The table below gives the defect formation energy and outward shift of the neighbours of 8 point defects in crystals that contain germanium, calculated with PET-OMat-S in UPET 0.3.1.

```
crystal     crystal structure                                              defect  defect formation energy (eV)  mean outward shift of neighbours (Å)
Si5Ge2C3                   Cm    Si-on-C antisite (site 1 of 3), cell of 30 atoms                         1.440                                   0.3
SiGe3Sn2N8                 Pm   Si-on-Ge antisite (site 1 of 3), cell of 28 atoms                        -2.560                                  -0.1
SiGe5Sn2                  R3m  Ge-on-Sn antisite (next to 4 Ge), cell of 32 atoms                        -0.129                                  -0.1
Ge3As4                  P-43m                 Ge-on-As antisite, cell of 28 atoms                         0.490                                   0.0
GeO2                 P4_2/mnm                         O vacancy, cell of 23 atoms                         1.952                                   0.0
Si5Ge2SnC4               P3m1           C vacancy (site 3 of 4), cell of 35 atoms                         2.441                                  -0.2
CdCu2GeSe4              I-42m                        Se vacancy, cell of 31 atoms                         1.626                                   0.4
PbGeO3                    R3c                        Pb vacancy, cell of 29 atoms                         3.511                                   0.0
```

The largest outward shift of the neighbours in the table belongs to the Se vacancy in CdCu2GeSe4 (0.4 Å). The smallest outward shift of the neighbours belongs to the C vacancy in Si5Ge2SnC4 (-0.2 Å). Within this set, knowing the outward shift of the neighbours of a crystal says little about its defect formation energy. The 3 crystals that contain tin have a mean outward shift of the neighbours of -0.1 Å, against 0.1 Å for the rest. All defects are taken as neutral, with energies referred to exchange of atoms with the pure elements.